Calculated elastic constant C11 and longitudinal speed of sound of crystals of four elements

For 8 crystals of four elements, the elastic constant C11 and longitudinal speed of sound were calculated with SevenNet-l3i5 using SevenNet. The results are tabulated below.

| crystal | structure | C11 (GPa) | longitudinal speed of sound (km/s) |
|---|---|---|---|
| MgCd2SeS2 | P3m1 | 74 | 4.12 |
| Hf3Al2W3C4 | P3m1 | 229 | 4.40 |
| Al3GaIn4S12 | R3 | 132 | 5.21 |
| Ba2TiTaO6 | P4/mmm | 298 | 6.12 |
| Sr3ZrRuO7 | I4mm | 260 | 6.40 |
| ZrHfNbN3 | I4mm | 422 | 6.56 |
| ScTiGa2O6 | R3 | 292 | 7.04 |
| YAl2GaO6 | R3 | 323 | 7.51 |

Of all entries, ZrHfNbN3 gave the highest elastic constant C11 (422 GPa) and MgCd2SeS2 the lowest (74 GPa). Crystals with a higher elastic constant C11 mostly had a higher longitudinal speed of sound as well. Against this, Hf3Al2W3C4 had a higher elastic constant C11 than Al3GaIn4S12 (229 GPa and 132 GPa), while its longitudinal speed of sound was lower (4.40 km/s and 5.21 km/s).